# Calculated density of states near the Fermi level and substitution energy for point defects in crystals that contain hafnium

For 15 point defects in crystals that contain hafnium, the density of states near the Fermi level and substitution energy were obtained from HSE06 calculations carried out in the unnamed code, and the results are compiled below.

```
crystal    crystal structure                      defect  DOS within 0.4 eV of the Fermi level (states/eV per atom)  substitution energy (eV)
Hf4InN3             P6_3/mmc   O-doped, cell of 48 atoms                                                       0.23                      -0.4
HfSi2                   Cmcm  Ga-doped, cell of 30 atoms                                                       0.17                      -0.1
ZrHfSn                 P-62m  Ti-doped, cell of 27 atoms                                                       0.43                       0.0
Hf2Ge                 I4/mcm  Ta-doped, cell of 24 atoms                                                       0.28                       0.4
Hf4Co7Ge6              Im-3m  Ti-doped, cell of 34 atoms                                                       0.44                       0.4
ZrHf2C2                 R-3m  Sc-doped, cell of 35 atoms                                                       0.39                       0.8
ZrHfSbAs              P6_3mc  Ti-doped, cell of 32 atoms                                                       0.24                       0.8
Hf5Si3              P6_3/mcm  Sb-doped, cell of 32 atoms                                                       0.38                       0.8
HfNi2Si2              I4/mmm  Al-doped, cell of 25 atoms                                                       0.29                       0.9
Hf3Si2                P4/mbm  Ga-doped, cell of 30 atoms                                                       0.53                       0.9
Hf5N4                   R-3m   C-doped, cell of 36 atoms                                                       0.34                       1.0
HfB2                  P6/mmm  Mo-doped, cell of 24 atoms                                                       0.13                       2.4
Hf2InN              P6_3/mmc   W-doped, cell of 32 atoms                                                       0.29                       2.9
Y4HfN5                  I4/m   B-doped, cell of 30 atoms                                                       0.09                       3.8
HfN                rock salt  Sb-doped, cell of 54 atoms                                                       0.25                       7.7
```

Among the crystals listed, Ga-doped Hf3Si2 exhibits the highest density of states near the Fermi level, at 0.53 states/eV per atom, while B-doped Y4HfN5 exhibits the lowest, at 0.09 states/eV per atom. The substitution energies are not ordered in any evident manner by the densities of states near the Fermi level. The defect energies are calculated for neutral defects, with atoms exchanged with the pure elements.